Table of ionisation energy, electron affinity, surface energy and band gap for films with (10-10) faces

This entry collects ionisation energy, electron affinity, surface energy and band gap of 12 films with (10-10) faces, each obtained with PBE in CP2K 2026.2.

```
crystal,crystal structure,film,ionisation energy (eV),electron affinity (eV),surface energy (J/m²),band gap (eV)
B6As2PN3(10-10),P31m,8.9 Å,4.465,4.08,-0.959,0.38
MgS(10-10),P6_3mc,3.5 Å,4.585,3.50,0.775,1.08
Pb6SeS5(10-10),P-3m1,11.1 Å,4.806,3.95,0.396,0.85
CdTe(10-10),wurtzite,4.0 Å,5.046,3.19,0.175,1.86
HgSe(10-10),P3_221,4.9 Å,5.151,4.26,0.337,0.89
MgO(10-10),P6_3/mmc,15.2 Å,5.194,2.09,1.081,3.11
Cs2BrCl(10-10),R-3m,5.9 Å,5.282,1.39,0.179,3.89
InP(10-10),wurtzite,7.2 Å,5.351,4.18,0.500,1.18
AlN(10-10),wurtzite,13.6 Å,5.684,3.01,2.169,2.68
K2PtF6(10-10),P-3m1,15.3 Å,5.800,3.37,0.194,2.43
ZnS(10-10),P6_3mc,13.3 Å,5.871,4.03,0.525,1.84
AlP(10-10),wurtzite,6.7 Å,6.029,4.08,0.802,1.95
```

The band gap ranges from 0.38 eV for B6As2PN3(10-10) to 3.89 eV for Cs2BrCl(10-10). The electron affinity tends to run against the band gap: a larger band gap usually comes with a smaller electron affinity. The tendency does not hold for AlP(10-10) and MgS(10-10). With a larger band gap (1.95 eV against 1.08 eV), AlP(10-10) still has a larger electron affinity (4.08 eV against 3.50 eV). The 3 crystals that contain phosphorus have a mean band gap of 1.17 eV, the others one of 2.07 eV.